## Crystals of three elements: effective hole mass, band gap and effective electron mass

This section looks at 11 crystals of three elements. For each of them, the effective hole mass, band gap and effective electron mass were calculated with optB88-vdW, using VASP. Before these calculations, the crystal structures were relaxed with PBE+D3(BJ), which is another method.

```
crystal,hole mass (mₑ),band gap (eV),electron mass (mₑ)
GaInSe2 (P6_3mc),0.113,0.3,0.07
Ga2TeSe (P6_3mc),0.151,0.3,0.08
Ga7InSe8 (P3m1),0.159,0.5,0.09
In2SeS (P6_3mc),0.175,0.5,0.10
Ga2SeS (P3m1),0.285,1.0,0.15
Zr2SeS3 (P3m1),0.308,0.4,0.56
Sn4Se5S3 (P3m1),0.769,0.6,0.30
SnPbI6 (R3),0.925,0.6,0.87
Mo4SeS7 (P3m1),0.944,0.6,0.65
MoTeSe (P6_3mc),1.091,0.6,0.50
MgB2I8 (P-3m1),1.341,0.8,0.41
```

Looking at the effective electron mass, the two ends of the range are SnPbI6 with 0.87 mₑ and GaInSe2 with 0.07 mₑ. As a rough trend, the effective hole mass is larger for crystals whose effective electron mass is larger. SnPbI6 departs from this tendency: its effective electron mass is larger than that of MgB2I8 (0.87 mₑ against 0.41 mₑ), yet its effective hole mass is smaller (0.925 mₑ against 1.341 mₑ). A mean effective electron mass of 0.10 mₑ is found for the 4 crystals that contain gallium, while the other crystals have a mean of 0.48 mₑ.